Crystals of three elements: bulk modulus and shear modulus

11 crystals of three elements were calculated with PET-OMat-S in UPET 0.3.1. The table gives their bulk modulus and shear modulus.

| crystal | bulk modulus (GPa) | shear modulus (GPa) |
|---|---|---|
| Ta2VC3 (P-3m1) | 297.70 | 188 |
| KTaO3 (cubic perovskite) | 184.58 | 121 |
| NbAl3C4 (Cmmm) | 210.93 | 111 |
| Zr3CN (R3c) | 176.27 | 96 |
| Hf2GaSi (Pmn2_1) | 134.75 | 81 |
| TiTaRu2 (P2/m) | 204.89 | 46 |
| Sc3AlGe (Pm-3m) | 59.92 | 38 |
| YTiS3 (cubic perovskite) | 93.08 | 27 |
| SiGe2Pb (P1) | 48.48 | 26 |
| Mg3H2Cl4 (I4/mmm) | 25.25 | 14 |
| CdAuSn2 (P-3m1) | 40.90 | 10 |

Ta2VC3 has the highest bulk modulus in the table, 297.70 GPa, and Mg3H2Cl4 the lowest, 25.25 GPa. Where the shear modulus is higher, the bulk modulus is usually higher too. Compare Zr3CN with TiTaRu2: shear modulus 96 GPa and 46 GPa, bulk modulus 176.27 GPa and 204.89 GPa. Here the higher shear modulus comes with the lower bulk modulus. 3 entries contain tantalum. Their bulk modulus averages 229.06 GPa, compared with 98.70 GPa for the others.